Selected crystals that contain indium: calculated mean nearest-neighbour distance and minimum direct gap

This table contains calculated mean nearest-neighbour distance and minimum direct gap for 8 crystals that contain indium. Method: PBE. Code: Quantum ESPRESSO.

| crystal | structure | mean nearest-neighbour distance (Å) | minimum direct gap (eV) |
|---|---|---|---|
| Cs2KInF6 | Fm-3m | 2.41 | 5.498 |
| Cs2RbInF6 | Fm-3m | 2.43 | 5.440 |
| YScIn2O6 | P-3m1 | 2.15 | 2.217 |
| ScInAg2O4 | P-3m1 | 2.11 | 1.466 |
| AlInAg2O4 | P-6m2 | 2.08 | 1.153 |
| In2CdSe4 | I-4 | 2.64 | 0.942 |
| Y3Sc4InN8 | Pm | 2.28 | 0.518 |
| In4AsP3 | P-43m | 2.60 | 0.157 |

Within this set, the minimum direct gap gives no useful indication of the mean nearest-neighbour distance. The minimum direct gap is largest for Cs2KInF6 and smallest for In4AsP3, at 5.498 eV and 0.157 eV respectively.